The table below holds 10 elemental crystals. Its columns give the maximum instantaneous d-shell moment, maximum lasting d-shell moment and Sommerfeld coefficient. The values come from calculations with PBEsol+DMFT in w2dynamics. The atomic positions and cells had already been relaxed with r2SCAN. DMFT describes the paramagnet at 600 K.

```
crystal  structure  max. instantaneous moment of a d shell (μB)  max. lasting moment of a d shell (μB)  Sommerfeld coefficient γ (mJ/(K²·mol of atoms))
Mo            Fddd                                        1.754                                  0.033                                             1.80
Nb           Fd-3m                                        1.770                                  0.119                                             2.41
Mo            Ibam                                        1.779                                  0.129                                             3.11
Mo             fcc                                        1.775                                  0.125                                             3.42
Ti            Ibam                                        1.684                                  0.155                                             3.44
Nb             hcp                                        1.750                                  0.131                                             3.78
Rh        P6_3/mmc                                        1.329                                  0.142                                             3.92
Nb             fcc                                        1.757                                  0.152                                             3.93
Mn             fcc                                        2.115                                  0.591                                             6.24
Pd             hcp                                        0.735                                  0.140                                             7.78
```

The Sommerfeld coefficient and the maximum lasting d-shell moment tend to go together. A larger Sommerfeld coefficient mostly comes with a larger maximum lasting d-shell moment. An exception appears with Pd and Ti. Of the two, Pd has the larger Sommerfeld coefficient: 7.78 mJ/(K²·mol of atoms) versus 3.44 mJ/(K²·mol of atoms). Its maximum lasting d-shell moment, however, is smaller: 0.140 μB versus 0.155 μB.

Among the crystals that contain molybdenum, 3 in all, the mean Sommerfeld coefficient is 2.78 mJ/(K²·mol of atoms). Among the remaining ones it is 4.50 mJ/(K²·mol of atoms). Pd has the largest Sommerfeld coefficient here, 7.78 mJ/(K²·mol of atoms). Mo (Fddd) has the smallest, 1.80 mJ/(K²·mol of atoms).